**Calculated density of states near the Fermi level and work function of sheets that contain selenium**

The following table covers 10 sheets that contain selenium. Their density of states near the Fermi level and work function are not measured values but results of LDA calculations that I carried out with SIESTA. The structures used here had previously been relaxed with PBE+D3(BJ).

| crystal | form | DOS within 0.2 eV of the Fermi level (states/eV per atom) | work function (eV) |
|---|---|---|---|
| TaSe2 | turned 180°, Se over Se | 0.8 | 5.70 |
| TaMoSe4 | 2 layers | 0.6 | 5.78 |
| VSnSe4 | 2 layers | 0.5 | 5.74 |
| TaSnSe4 | 2 layers | 0.4 | 5.70 |
| HfTaSe4 | 2 layers | 0.4 | 5.18 |
| WSeC | 2 layers | 0.3 | 4.42 |
| ZrHfTaSe6 | single layer | 0.3 | 5.28 |
| TiSn2Se6 | single layer | 0.3 | 5.91 |
| NbSn2Se6 | single layer | 0.2 | 5.68 |
| ZrSnSe2S2 | single layer | 0.2 | 6.21 |

Across this set, the density of states near the Fermi level gives no reliable indication of the work function.